Each row of the table belongs to one of 11 niobium-doped crystals and gives maximum gap near the Fermi level and maximum atomic spin moment, calculated with PBE in GPAW 26.7.0.

```
crystal	crystal structure	defect	max. gap near the Fermi level (eV)	max. spin moment of an atom (μB)
ZrHfTi2O8	Imm2	Nb-doped, cell of 36 atoms	2.4	0.209
Zr2TiSiO8	I-4m2	Nb-doped, cell of 36 atoms	3.0	0.588
Zr3HfO8	Amm2	Nb-doped, cell of 24 atoms	3.4	0.709
ZrHf3O8	Pmm2	Nb-doped, cell of 24 atoms	3.3	0.716
ZrO2	P4_2/nmc	Nb-doped, cell of 24 atoms	3.3	0.703
TiSiC2	R3m	Nb-doped, cell of 28 atoms	1.2	0.079
HfTi3O8	Cmmm	Nb-doped, cell of 24 atoms	2.0	0.179
BaTiFe2O6	R3	Nb-doped, cell of 40 atoms	0.8	3.677
ZrTiO4	P2_1	Nb-doped, cell of 24 atoms	2.5	0.267
CaWO4	I4_1/a	Nb-doped, cell of 24 atoms	3.8	0.101
HfO2	P4_2/nmc	Nb-doped, cell of 24 atoms	3.3	0.723
```

Nb-doped BaTiFe2O6 shows the largest maximum atomic spin moment here (3.677 μB), Nb-doped TiSiC2 the smallest (0.079 μB). Comparing the maximum atomic spin moment with the maximum gap near the Fermi level row by row gives no clear pattern.